## The surface energy, work function and maximum atomic spin moment of films with (11-20) faces that contain palladium from calculation

Below are the surface energy, work function and maximum atomic spin moment of 6 films with (11-20) faces that contain palladium. They were calculated, not measured. The method was PBE, and the program was VASP.

```
crystal	crystal structure	film	surface energy (J/m²)	work function (eV)	max. spin moment of an atom (μB)
NiPd(11-20)	WC type	6.8 Å	1.54	4.567	0.9
Ni2Pd(11-20)	P-3m1	6.6 Å	1.75	4.563	0.8
CoPd(11-20)	R-3m	5.4 Å	1.66	4.536	2.0
CoNiPd(11-20)	P3m1	6.6 Å	1.74	4.522	2.0
Co2Pd(11-20)	CdI2 type	5.3 Å	1.81	4.448	1.9
FePd(11-20)	R-3m	8.1 Å	1.63	4.440	3.1
```

Crystals with a larger maximum atomic spin moment mostly have a smaller work function. CoPd(11-20) does not fit this pattern when set beside Co2Pd(11-20). Its maximum atomic spin moment is larger, 2.0 μB against 1.9 μB. Its work function is larger, 4.536 eV against 4.448 eV. The 3 crystals that contain nickel have a mean maximum atomic spin moment of 1.2 μB. The others have a mean of 2.3 μB.